The data set covers 7 crystals with the bcc structure. For each of them the density, shear modulus, elastic constant C44 and elastic constant C12 were calculated in CP2K 2026.2 with rev-vdW-DF2, and the results are listed in the table.

```
crystal  density (g/cm³)  shear modulus (GPa)  C44 (GPa)  C12 (GPa)
W                 19.164                  155     147.63     201.24
Mo                10.127                  119      99.75     163.26
Ta                16.709                   66      72.73     160.13
Nb                 8.560                   26      13.83     138.12
Tl                11.122                    7      11.82      28.31
Li                 0.553                    5      11.58      12.48
Rb                 1.632                    1       2.18       4.45
```

A higher density mostly goes together with a higher elastic constant C12 in this set, with some exceptions. An example that runs the other way is Ta, whose density of 16.709 g/cm³ is higher than the 10.127 g/cm³ of Mo, while its elastic constant C12, 160.13 GPa, is lower than the 163.26 GPa found for Mo. Of all entries, W has the highest density, at 19.164 g/cm³, while Li has the lowest density, at 0.553 g/cm³.